**Calculated band gaps for crystals of space group P3m1**

This table holds band gaps for 18 crystals of space group P3m1. The values come from GLLB-SC calculations in GPAW 26.7.0. Crystal structures come from a prior relaxation with PBEsol. The mean atomic mass is not a calculated result but follows from the formula.

| crystal | mean atomic mass (u) | band gap (eV) |
|---|---|---|
| Al3AsP2 | 36.30 | 2.40 |
| Zn3CdO4 | 46.57 | 1.42 |
| Al2BAs3 | 48.26 | 0.71 |
| Mg2Zn2Se3S | 56.04 | 3.27 |
| CaGaSnH | 57.38 | 0.66 |
| MgCd2S3 | 57.55 | 3.11 |
| Mg2HgS3 | 57.56 | 2.38 |
| Al3SbAs2 | 58.76 | 1.47 |
| CdZnS2 | 60.48 | 2.72 |
| GaInP2 | 61.62 | 1.40 |
| Al2SbAs | 62.66 | 1.09 |
| ZnCd2SeS2 | 72.22 | 1.65 |
| CaMgTe2 | 79.90 | 4.56 |
| ZnCd2Se3 | 87.85 | 1.52 |
| ZnCd3Se4 | 89.81 | 1.54 |
| Zn3Cd2HgSe6 | 91.28 | 0.85 |
| Cu2AuI3 | 117.46 | 1.40 |
| Cd4HgTe5 | 128.82 | 0.64 |

CaMgTe2 has the largest band gap in the table (4.56 eV), and Cd4HgTe5 has the smallest (0.64 eV). Across these entries, band gap and mean atomic mass vary without a clear connection. Zn3CdO4 (1.42 eV) and Cu2AuI3 (1.40 eV) nearly match in band gap. In mean atomic mass they differ clearly, 46.57 u against 117.46 u. Averaged over the 4 crystals that contain magnesium, the band gap is 3.33 eV. The remaining crystals average 1.39 eV.